Calculated surface energy, minimum direct gap, ionisation energy and electron affinity for films with (110) faces

Computed values of the surface energy, minimum direct gap, ionisation energy and electron affinity are given for 14 films with (110) faces. We used HSE06 within VASP.

\begin{tabular}{lrrrrrr}
\hline
crystal & crystal structure & film & surface energy (J/m²) & minimum direct gap (eV) & ionisation energy (eV) & electron affinity (eV) \\
\hline
LaNbO4(110) & C2/c & 14.6 Å & 0.95 & 5.32 & 6.21 & 0.892 \\
YTaO4(110) & C2/c & 9.5 Å & 1.11 & 5.18 & 6.24 & 1.058 \\
HfO2(110) & P2\_1/c & 10.8 Å & 1.49 & 5.28 & 6.85 & 1.572 \\
La2SeNF(110) & C2/m & 15.1 Å & 0.82 & 3.10 & 4.92 & 1.865 \\
MgZnSe2(110) & I-42d & 6.2 Å & 0.45 & 3.33 & 6.50 & 3.172 \\
CdZnS2(110) & I-42d & 4.0 Å & 0.34 & 3.46 & 6.74 & 3.280 \\
SiO2(110) & rutile & 8.9 Å & 1.41 & 5.63 & 8.99 & 3.356 \\
CdSn4Se5(110) & I4/m & 13.2 Å & 0.14 & 1.17 & 4.49 & 3.553 \\
In2GeTe(110) & I-42d & 9.0 Å & 0.42 & 1.34 & 4.90 & 3.586 \\
MgHgTe2(110) & I-42d & 9.1 Å & 0.22 & 2.21 & 5.86 & 3.652 \\
GaAlSb2(110) & I-42d & 8.7 Å & 0.57 & 1.76 & 5.06 & 3.815 \\
Cd2SeS(110) & I-42d & 8.4 Å & 0.34 & 2.45 & 6.43 & 3.978 \\
ZnMoO4(110) & P2/c & 7.2 Å & 0.46 & 4.29 & 9.06 & 4.970 \\
SnS2(110) & I-42d & 6.1 Å & 0.36 & 2.14 & 7.17 & 5.029 \\
\hline
\end{tabular}

We observe a positive trend between the surface energy and the minimum direct gap. Exceptions may occur. An exception appears for GaAlSb2(110) and CdZnS2(110). Their surface energies are 0.57 J/m² and 0.34 J/m², so the surface energy of GaAlSb2(110) is higher. Their minimum direct gaps are 1.76 eV and 3.46 eV, so the minimum direct gap of GaAlSb2(110) is smaller.

In2GeTe(110) and MgHgTe2(110) form one more exception. The higher surface energy belongs to In2GeTe(110) (0.42 J/m², compared with 0.22 J/m² for MgHgTe2(110)). The minimum direct gap of In2GeTe(110), at 1.34 eV, is smaller than the 2.21 eV found for MgHgTe2(110). The surface energy reaches its maximum of 1.49 J/m² for HfO2(110). Its minimum, 0.14 J/m², belongs to CdSn4Se5(110). We separate the 5 crystals that contain oxygen from the rest. Their mean surface energy is 1.08 J/m², against 0.41 J/m² for the others.